### Table of mean nearest-neighbour distance, density and formation energy for crystals of space group Ama2

The table lists the mean nearest-neighbour distance, density and formation energy of 15 crystals of space group Ama2, calculated with r2SCAN in the unnamed plane-wave code. The mean atomic mass column reflects the formula of each crystal, not a computed value.

| crystal | mean nearest-neighbour distance (Å) | density (g/cm³) | mean atomic mass (u) | formation energy (eV/atom) |
|---|---|---|---|---|
| CdCu2SiO4 | 1.8128 | 5.7 | 41.45 | −1.349 |
| Ti2NiSn | 2.5858 | 7.0 | 68.28 | −0.254 |
| CdCu2SiS4 | 2.2144 | 4.1 | 49.48 | −0.499 |
| ZnSiP2 | 2.2529 | 3.4 | 38.85 | −0.331 |
| Al2SnO4 | 1.8039 | 4.0 | 33.81 | −2.684 |
| In2HgTe4 | 2.8034 | 6.1 | 134.38 | −0.395 |
| HfNbN2 | 2.2275 | 11.2 | 74.85 | −1.560 |
| LiTaInP3 | 2.4566 | 4.8 | 65.94 | −0.278 |
| Nb2VNi | 2.5208 | 8.2 | 73.86 | −0.061 |
| TiZnCu2Se2S2 | 2.3221 | 4.7 | 57.80 | −0.743 |
| CdCu2SiSe4 | 2.3681 | 5.3 | 72.93 | −0.348 |
| TaMnZn | 2.4136 | 12.1 | 100.42 | 0.079 |
| Hf3TaSiGe | 2.7011 | 12.5 | 136.19 | −0.686 |
| Li2HgSiSe4 | 2.3844 | 4.7 | 69.80 | −0.835 |
| Al2PbO4 | 1.8302 | 5.4 | 46.45 | −2.718 |

In general, where the formation energy is higher, the mean nearest-neighbour distance is larger too. One exception is TaMnZn compared with In2HgTe4. Its formation energy is higher (0.079 eV/atom against −0.395 eV/atom), while its mean nearest-neighbour distance is smaller (2.4136 Å against 2.8034 Å). The tendency also fails for ZnSiP2 relative to Hf3TaSiGe. The formation energy of ZnSiP2 is higher, at −0.331 eV/atom against −0.686 eV/atom, but its mean nearest-neighbour distance is smaller, at 2.2529 Å against 2.7011 Å. For the 3 crystals that contain oxygen, the formation energy averages −2.250 eV/atom. The rest average −0.493 eV/atom.